## Change in volume per atom, substitution energy and density of states near the Fermi level of lithium-doped crystals, calculated values

I calculated the change in volume per atom, substitution energy and density of states near the Fermi level of 6 lithium-doped crystals with PBE in GPAW 26.7.0. The results are in the table.

| crystal | crystal structure | defect | change in volume (%) | substitution energy (eV) | DOS within 0.4 eV of the Fermi level (states/eV per atom) |
|---|---|---|---|---|---|
| Al5AuW2 | P4/mmm | Li-doped, cell of 32 atoms | -1.55 | -0.462 | 0.3 |
| MgFeB4 | P6/mmm | Li-doped, cell of 24 atoms | -0.86 | -0.141 | 0.5 |
| Ca2ZnGe3H2 | Pm | Li-doped, cell of 32 atoms | 0.14 | 1.502 | 0.1 |
| Al4RhIr | I4/mmm | Li-doped, cell of 24 atoms | 0.23 | 2.301 | 0.4 |
| ZnAl4Cu | I422 | Li-doped, cell of 24 atoms | 0.81 | 0.403 | 0.3 |
| Be5Al4Fe2 | C2/m | Li-doped, cell of 33 atoms | 1.26 | 1.024 | 0.4 |

The density of states near the Fermi level ranges from 0.1 states/eV per atom for Li-doped Ca2ZnGe3H2 to 0.5 states/eV per atom for Li-doped MgFeB4. I see no clear link between the density of states near the Fermi level and the substitution energy here. The energies given are for neutral defects, and the atoms added or removed are exchanged with the pure elements.